# Computed quasiparticle mass enhancement and maximum lasting d-shell moment across crystals of space group Immm that contain oxygen

Using w2dynamics with PBEsol+DMFT, we calculated the quasiparticle mass enhancement and maximum lasting d-shell moment of 9 crystals of space group Immm that contain oxygen. The results are tabulated here. Geometry relaxation had been carried out with r2SCAN before these calculations. The calculations assume a paramagnet at 600 K.

```
crystal    mass enhancement  max. lasting moment of a d shell (μB)
Sr2CuS2O                1.0                                  0.014
Sr2CuSO2                1.0                                  0.021
MoPb3O8                 1.0                                  0.101
Ir3RuO8                 1.1                                  0.296
Ba2CuO3                 1.2                                  0.041
CuPb2O3                 1.2                                  0.075
IrRu3O8                 1.9                                  0.956
Mg2NbO3                 3.1                                  1.050
BaSrCu6O8               3.2                                  0.460
```

The data show a tendency for quasiparticle mass enhancement to be larger where maximum lasting d-shell moment is larger. Compared with Ba2CuO3, MoPb3O8 has a larger maximum lasting d-shell moment (0.101 μB versus 0.041 μB) and yet a smaller quasiparticle mass enhancement (1.0 versus 1.2).